Calculated values of work function and surface energy are given below for 8 films that contain nickel. All were obtained with LDA in GPAW 26.7.0.

```
crystal          crystal structure    film  work function (eV)  surface energy (J/m²)
Ti2Ni2SiGe(100)             Pmn2_1   7.3 Å               4.684                  2.794
MnZn2Ni(110)                P4/mmm   7.4 Å               4.746                  2.082
NiPtGe2(010)                Pmc2_1   5.9 Å               4.987                  2.034
NiPdSiGe(010)               Pmn2_1  16.6 Å               4.999                  1.731
InNi(10-10)                 P6/mmm  14.8 Å               4.664                  1.698
NiAs2(100)                    Pnnm   7.0 Å               5.064                  1.672
Mg2Ni(101)                  I4/mcm   9.9 Å               3.950                  1.256
Ni2SiGe(001)                  P2_1  13.7 Å               4.769                  1.004
```

The surface energy is highest for Ti2Ni2SiGe(100), with 2.794 J/m², and lowest for Ni2SiGe(001), with 1.004 J/m². A clear connection between the surface energy and the work function is not apparent in these data.